The following table collects the calculated lattice parameter b and lattice parameter a of 12 crystals of space group Fmm2 that contain selenium. The calculations were carried out in the unnamed code at the r2SCAN level.

```
crystal          b (Å)   a (Å)
Tl4Se3S         11.411  7.0378
Sn2Se3S          8.966  7.5098
Pb2SeS3          8.824  7.6170
ZnAg2GeSe2S2     7.873  7.6275
TiZnCu2Se2S2     7.768  7.7446
MgAg2GeSe2S2     8.135  7.9234
Ga2Ag2TeSe3      8.189  7.9901
Ag2HgGeSe2S2     8.295  8.0646
GaCd2AgSe2S2     8.437  8.3955
Na4AgAu3Te2Se2   8.743  8.7418
Hg2Pb2TeSe3      9.391  9.0496
Hg2Pb2Te3Se      9.644  9.3309
```

The largest lattice parameter a in the table belongs to Hg2Pb2Te3Se, with 9.3309 Å, and the smallest to Tl4Se3S, with 7.0378 Å. No systematic dependence of the lattice parameter b on the lattice parameter a can be discerned among the crystals listed. The mean lattice parameter a is 7.7400 Å over the 8 crystals that contain sulfur and 8.7781 Å over the remaining ones.